# Table of transverse speed of sound, lattice parameter a, formation energy and elastic constant C33: crystals of space group P-4m2 that contain selenium

This entry records transverse speed of sound, lattice parameter a, formation energy and elastic constant C33 for 8 crystals of space group P-4m2 that contain selenium. None of the values are measured: each comes from a PBEsol calculation in the unnamed plane-wave code.

```
crystal      transverse speed of sound (km/s)   a (Å)  formation energy (eV/atom)  C33 (GPa)
Cd2SeO                                  1.471  4.1067                      −0.735       63.8
Ba2CdSe2F2                              2.084  4.2433                      −2.438       60.9
Sr2CdSe2F2                              2.299  4.0519                      −2.440       75.7
Zn2SeO                                  2.319  3.7060                      −0.946       98.2
Al3AgAs2Se2                             2.420  3.9916                      −0.487       92.8
Ca2CdSe2F2                              2.486  3.8732                      −2.400       95.8
Ga3CuAs2Se2                             2.525  3.9760                      −0.375       99.0
Al3CuP2Se2                              3.139  3.8841                      −0.584      109.9
```

For transverse speed of sound, the extremes are Al3CuP2Se2 at 3.139 km/s and Cd2SeO at 1.471 km/s, the former being the highest and the latter the lowest in the set. By and large, the transverse speed of sound rises with the elastic constant C33. Crystals whose elastic constant C33 is higher tend to have a transverse speed of sound that is higher. Cd2SeO goes against this: its elastic constant C33 is higher than that of Ba2CdSe2F2 (63.8 GPa against 60.9 GPa), yet its transverse speed of sound is lower (1.471 km/s against 2.084 km/s). Taking only the 4 crystals that contain cadmium gives a mean transverse speed of sound of 2.085 km/s. The rest of the table gives 2.601 km/s. In the series Ca2CdSe2F2 2.486 km/s, Sr2CdSe2F2 2.299 km/s, Ba2CdSe2F2 2.084 km/s, only one element is swapped for the next one down its group, and the transverse speed of sound decreases at every step.